### Films that contain sodium: calculated electron affinity and minimum direct gap

The electron affinity and minimum direct gap of 16 films that contain sodium have been calculated with PBE0@PBE, using GPAW 26.7.0. The results are collected in the following table. Prior to these calculations, all structures were relaxed with PBEsol.

| crystal | crystal structure | film | electron affinity (eV) | minimum direct gap (eV) |
|---|---|---|---|---|
| NaPF6(001) | Fm-3m | 3.9 Å | 1.26 | 10.176 |
| NaMgF3(100) | Pnma | 11.0 Å | 1.46 | 8.882 |
| Na2BrCl(110) | P4/mmm | 14.4 Å | 1.26 | 6.600 |
| NaTaO3(11-20) | R3c | 5.5 Å | 0.97 | 6.421 |
| NaNbO3(11-20) | R3c | 5.5 Å | 1.48 | 5.977 |
| CsK3Na2Br6(11-20) | – | 7 Å, Na at the surface | 1.58 | 5.724 |
| NaAgCl2(001) | – | 11 Å, Na at the surface | 2.15 | 5.566 |
| NaC(110) | I4_1/acd | 7.1 Å | 0.94 | 5.350 |
| Na3PS4(001) | I-43m | 17.3 Å | 2.57 | 4.241 |
| Na2CdSnSe4(010) | C2/m | 4.0 Å | 2.94 | 3.649 |
| NaS(10-10) | P-62m | 17.6 Å | 2.52 | 3.019 |
| Na3SbSe4(001) | I-43m | 18.5 Å | 3.95 | 2.683 |
| NaInTe2(101) | I4/mcm | 8.1 Å | 3.32 | 2.534 |
| NaBiTe2(11-20) | R3m | 10.5 Å | 3.56 | 2.200 |
| NaSrAs(10-10) | P-62m | 20.2 Å | 1.84 | 1.742 |
| NaSbTe2(11-20) | R-3m | 10.9 Å | 3.52 | 1.558 |

The smallest minimum direct gap was calculated for NaSbTe2(11-20) and the largest for NaPF6(001), with values of 1.558 eV and 10.176 eV respectively. Where the minimum direct gap is larger, the electron affinity is mostly smaller. One exception is given by NaMgF3(100), whose minimum direct gap (8.882 eV) is larger than that of NaC(110) (5.350 eV) while its electron affinity (1.46 eV) is larger than that of NaC(110) (0.94 eV).